Table of minimum optical phonon frequency and volume per atom for crystals of space group I-4m2

Listed here are 8 crystals of space group I-4m2 with their minimum optical phonon frequency and volume per atom. These are calculated values, obtained with PET-MAD-S 1.6 in UPET 0.3.1, not measurements. The mean atomic mass listed here follows from the formula alone and is not an output of the calculations.

```
crystal    min. optical phonon at Γ (cm⁻¹)  volume per atom (Å³)  mean atomic mass (u)
GeBi2Te4                           −102.81                 33.69                143.00
Hg3Pb2Se5                           −32.39                 33.38                141.10
Ga2InSb2N                            15.55                 23.54                 85.30
Hg3Te2Se                             16.52                 33.58                155.99
Cd3Te2Se                             29.42                 33.05                111.90
Al3Ga2Sb5                            44.70                 29.30                 82.92
Zn3Te2Se                             58.47                 26.53                 88.39
SiGe9                                59.30                 22.63                 68.18
```

The highest minimum optical phonon frequency in the table belongs to SiGe9 (59.30 cm⁻¹). The lowest minimum optical phonon frequency belongs to GeBi2Te4 (−102.81 cm⁻¹). The minimum optical phonon frequency and the volume per atom tend to run in opposite directions here. Where the minimum optical phonon frequency is higher, the volume per atom is mostly smaller.

Compare Cd3Te2Se with Ga2InSb2N: the minimum optical phonon frequency of Cd3Te2Se is higher (29.42 cm⁻¹ against 15.55 cm⁻¹), while its volume per atom is larger (33.05 Å³ against 23.54 Å³). This runs against the tendency. The minimum optical phonon frequency falls at every step along Zn3Te2Se 58.47 cm⁻¹, Cd3Te2Se 29.42 cm⁻¹, Hg3Te2Se 16.52 cm⁻¹. In this series one element is replaced by the next one down its group, and nothing else changes. The frequencies in this table follow the common convention that imaginary values are printed with a minus sign. Whenever one appears, the structure it belongs to is not stable in this form.